The minimum direct gaps shown here for 8 crystals that contain tin come from r2SCAN+rVV10 calculations run in VASP. All geometries were relaxed with r2SCAN+D3(BJ) first, and the values here were calculated on those. The mean atomic mass isn't a calculated result. It follows directly from the formula.

```
crystal,structure,mean atomic mass (u),minimum direct gap (eV)
SnO,Pmn2_1,67,2.33
CdSnO2,P2_1/m,66,1.16
Sn3Se4S2,R3,82,1.29
SnF4,I4/mmm,39,4.38
ZnSnO2,P2_1/m,54,1.66
PtSnSe4,P2/m,105,0.86
ZnSnO2,P4mm,54,2.13
MgSnO2,P2_1/m,44,2.59
```

The minimum direct gap ranges from 0.86 eV for PtSnSe4 up to 4.38 eV for SnF4. The minimum direct gap and the mean atomic mass mostly move in opposite directions, so a larger minimum direct gap usually means a lower mean atomic mass. SnO and ZnSnO2 (P2_1/m) go against the trend. With 2.33 eV against 1.66 eV, SnO has the larger minimum direct gap, yet its mean atomic mass of 67 u is higher than the 54 u of ZnSnO2 (P2_1/m).